**Mean nearest-neighbour distance and surface energy of films that contain zinc: calculated values**

The table lists the mean nearest-neighbour distance and surface energy of 12 films that contain zinc, which I calculated with CHGNet 0.3.0 in the chgnet package.

| crystal | crystal structure | film | mean nearest-neighbour distance (Å) | surface energy (J/m²) |
|---|---|---|---|---|
| Zn3SeS2(11-20) | R3m | 5.8 Å | 2.32 | 0.32 |
| ZnBeO2(110) | I-42d | 7.5 Å | 1.69 | 0.81 |
| Zn2BeTeSe2(11-20) | P3m1 | 8.0 Å | 2.33 | 0.25 |
| MgZnO2(010) | Pmc2_1 | 11.2 Å | 1.96 | 1.13 |
| SrZn2As2(11-20) | P-3m1 | 4.3 Å | 2.61 | 0.31 |
| La2ZnNiO6(11-20) | R-3 | 8.2 Å | 1.99 | 0.66 |
| Zn4CdSe5(100) | I-4m2 | 6.1 Å | 2.46 | 0.23 |
| Zn2CdS3(100) | I-4m2 | 3.9 Å | 2.29 | 0.26 |
| MgZnSe2(110) | P4/mmm | 13.6 Å | 2.62 | 0.12 |
| Ca2Zn2SeS3(11-20) | P3m1 | 6.3 Å | 2.45 | 0.31 |
| ZnS(10-10) | P6_3mc | 4.4 Å | 2.22 | 0.59 |
| MgZn3O4(010) | Amm2 | 4.0 Å | 1.94 | 2.14 |

- The surface energy ranges from 0.12 J/m² for MgZnSe2(110) to 2.14 J/m² for MgZn3O4(010).
- The surface energy and the mean nearest-neighbour distance tend to run against each other: a higher surface energy mostly comes with a smaller mean nearest-neighbour distance.
- An exception to this tendency: SrZn2As2(11-20) has a surface energy of 0.31 J/m², above the 0.25 J/m² of Zn2BeTeSe2(11-20), but its mean nearest-neighbour distance (2.61 Å) is larger than that of Zn2BeTeSe2(11-20) (2.33 Å).